Here we report calculated maximum atomic spin moment and band gap for 10 crystals that contain manganese. All values come from mBJ calculations run in VASP. We used structures that had previously been relaxed with PBE.

```
crystal          max. spin moment of an atom (μB)  band gap (eV)
TiMn2SnO6 (R3)                              4.586          1.952
Mn2O3 (Ia-3)                                3.692          1.523
MgMn2Se3 (Cmcm)                             4.285          1.379
Mn3CdTe4 (R3m)                              4.451          0.750
MnCdTe2 (P3m1)                              4.408          1.041
LiMnPO4 (Fdd2)                              4.657          3.853
MnSnO3 (R-3)                                4.611          1.630
Mn3TeO6 (R-3)                               4.548          1.423
MnPbO4 (Cmmm)                               2.590          0.359
K2MnTe2 (Ibam)                              4.345          1.603
```

Crystals with a larger maximum atomic spin moment mostly show a larger band gap too, although not every pair need follow this. Mn3CdTe4 and Mn2O3 run against this pattern. Mn3CdTe4 has the larger maximum atomic spin moment (4.451 μB vs. 3.692 μB), and still its band gap, 0.750 eV, is smaller than the 1.523 eV found for Mn2O3. LiMnPO4 (4.657 μB) and MnSnO3 (4.611 μB) match closely in maximum atomic spin moment. Their band gap, however, is 3.853 eV and 1.630 eV, respectively. Looking at the band gap, the largest value belongs to LiMnPO4 (3.853 eV) and the smallest to MnPbO4 (0.359 eV).